Density of states near the Fermi level and work function for films with (100) faces

This data set lists the density of states near the Fermi level and work function of 12 films with (100) faces. All values were calculated with r2SCAN+SOC in the unnamed code. The crystal structures had been relaxed beforehand with r2SCAN, not with the method used for these calculations.

| crystal | crystal structure | film | DOS within 0.2 eV of the Fermi level (states/eV per atom) | work function (eV) |
|---|---|---|---|---|
| Nb8Au(100) | I4/mmm | 9.7 Å | 1.2 | 3.79 |
| Ag2Mo3(100) | C2/m | 6.8 Å | 1.0 | 4.40 |
| Ta8Pt(100) | I4/mmm | 14.4 Å | 0.9 | 3.95 |
| TiAu4(100) | I4/m | 6.5 Å | 0.7 | 5.07 |
| Hf2Si(100) | I4/mcm | 13.0 Å | 0.6 | 2.89 |
| ThPt2Si2(100) | P4/nmm | 8.5 Å | 0.5 | 4.10 |
| VWN2(100) | Imm2 | 7.0 Å | 0.5 | 4.63 |
| W2MoSi6(100) | C2/m | 7.8 Å | 0.5 | 4.58 |
| La2SbTe3(100) | P4/nmm | 11.1 Å | 0.5 | 4.68 |
| BaMgAgGe2(100) | I-4m2 | 9.0 Å | 0.4 | 3.34 |
| LaBC(100) | I4mm | 6.0 Å | 0.3 | 3.39 |
| Cu2SiTe3(100) | Imm2 | 8.4 Å | 0.2 | 4.90 |

At 1.2 states/eV per atom, the density of states near the Fermi level of Nb8Au(100) is the highest in the table, whereas that of Cu2SiTe3(100), at 0.2 states/eV per atom, is the lowest. Within this table, density of states near the Fermi level and work function show no clear relationship.